# Calculated Fermi velocity and density of states near the Fermi level of crystals that contain gallium

For 16 crystals that contain gallium, the Fermi velocity and density of states near the Fermi level were calculated with PBEsol in VASP. The results are given in the following table.

```
crystal    structure  mean Fermi velocity (×10⁵ m/s)  DOS within 0.2 eV of the Fermi level (states/eV per atom)
ScHfGaAu       F-43m                             2.1                                                       1.25
GaFe       CsCl type                             2.8                                                       1.16
Ga2FeCo       P4/mmm                             2.7                                                       0.74
BaAlGa         P-6m2                             3.0                                                       0.72
Zr3Ga     Cu3Au type                             3.7                                                       0.70
VGaSe2          R-3m                             4.4                                                       0.54
GaInP2          R-3m                             7.1                                                       0.53
ScGaPd2      Heusler                             6.3                                                       0.49
GaSb          P6/mmm                            11.6                                                       0.46
LiGaPd2      Heusler                             6.3                                                       0.44
TaGa          P4/mmm                             6.3                                                       0.42
AlGaIrRu        P4mm                             5.6                                                       0.40
GaBAs2          R-3m                            10.1                                                       0.35
AlGaNiRu        P4mm                             5.3                                                       0.35
GaBiN2        P4/mmm                             7.7                                                       0.27
GaHgSe2         R-3m                            11.6                                                       0.19
```

At 1.25 states/eV per atom, the density of states near the Fermi level of ScHfGaAu is the highest in this set. That of GaHgSe2, at 0.19 states/eV per atom, is the lowest. The data indicate that density of states near the Fermi level and Fermi velocity tend to move in opposite directions. A higher density of states near the Fermi level is mostly accompanied by a lower Fermi velocity. This does not hold for GaInP2 and AlGaNiRu. The density of states near the Fermi level is 0.53 states/eV per atom for GaInP2 and 0.35 states/eV per atom for AlGaNiRu, whereas the Fermi velocity is 7.1 ×10⁵ m/s for GaInP2 and 5.3 ×10⁵ m/s for AlGaNiRu, so that the Fermi velocity of GaInP2 is higher. Another case of this kind is found in GaSb and AlGaIrRu. The density of states near the Fermi level of GaSb, 0.46 states/eV per atom, is higher than that of AlGaIrRu, 0.40 states/eV per atom. Nevertheless, the Fermi velocity of GaSb (11.6 ×10⁵ m/s) is higher than that of AlGaIrRu (5.6 ×10⁵ m/s).